# Table of net spin moment per atom, mean nearest-neighbour distance and density for crystals of space group P-43m

This table collects calculated net spin moment per atom, mean nearest-neighbour distance and density for 14 crystals of space group P-43m, obtained with PBE in VASP. Values of mean atomic mass follow from each formula and are not outputs of the calculations.

| crystal | mean atomic mass (u) | net moment per atom (μB) | mean nearest-neighbour distance (Å) | density (g/cm³) |
|---|---|---|---|---|
| Fe4C | 47 | 1.66 | 1.7905 | 6.91 |
| InCoF4 | 42 | 0.37 | 1.9674 | 3.89 |
| MgCu3O4 | 35 | 0.31 | 1.9739 | 4.88 |
| MnInF4 | 41 | 0.69 | 2.0031 | 3.59 |
| Fe4As | 60 | 1.78 | 2.2383 | 6.50 |
| Co4Cu7Si | 59 | 0.37 | 2.3457 | 7.11 |
| VCo4Mo3Si4 | 57 | 0.15 | 2.3840 | 6.79 |
| VMn3Fe4Co4Si4 | 49 | 0.87 | 2.4141 | 7.39 |
| V3MnFe4Co4Si4 | 49 | 0.62 | 2.4280 | 7.21 |
| V4W4Si3Sn | 95 | 0.30 | 2.5592 | 8.78 |
| CdNiAg3Se4 | 90 | 0.12 | 2.5656 | 5.89 |
| V4Co3Ni5Sn4 | 72 | 0.02 | 2.5789 | 8.73 |
| Rb4MoS4 | 63 | 0.22 | 2.7905 | 3.04 |
| Rb4MoSe4 | 84 | 0.22 | 2.9092 | 3.62 |

- Where the net spin moment per atom is larger, the mean nearest-neighbour distance is usually smaller.
- Against this tendency, VMn3Fe4Co4Si4 combines a larger net spin moment per atom than MgCu3O4 (0.87 μB against 0.31 μB) with a mean nearest-neighbour distance that is larger (2.4141 Å against 1.9739 Å).
- Fe4As and InCoF4 also break the tendency: Fe4As has the larger net spin moment per atom, 1.78 μB compared with 0.37 μB, while its mean nearest-neighbour distance of 2.2383 Å is larger than the 1.9674 Å of InCoF4.
- The largest net spin moment per atom in the table belongs to Fe4As (1.78 μB), the smallest to V4Co3Ni5Sn4 (0.02 μB).